Calculated data: density of states near the Fermi level and lattice parameter a of 6 crystals of space group P3m1 that contain platinum. Method: PBEsol. Program: CP2K.

| crystal | DOS within 0.2 eV of the Fermi level (states/eV per atom) | a (Å) |
|---|---|---|
| NiPtIr2 | 1.44 | 2.7038 |
| NiPtRu2 | 1.30 | 2.6956 |
| CuPtIrRu | 0.99 | 2.6995 |
| Al5NiCuPt2 | 0.52 | 4.0673 |
| PtTeSe | 0.34 | 3.9359 |
| Al3NiPt | 0.20 | 4.1274 |

A larger lattice parameter a mostly goes with a lower density of states near the Fermi level in this table. An example that breaks the trend is NiPtIr2, whose lattice parameter a of 2.7038 Å is larger than the 2.6956 Å of NiPtRu2, but whose density of states near the Fermi level of 1.44 states/eV per atom is higher than the 1.30 states/eV per atom of NiPtRu2. The lattice parameter a of Al3NiPt is 4.1274 Å, the largest here. The lattice parameter a of NiPtRu2 is 2.6956 Å, the smallest here.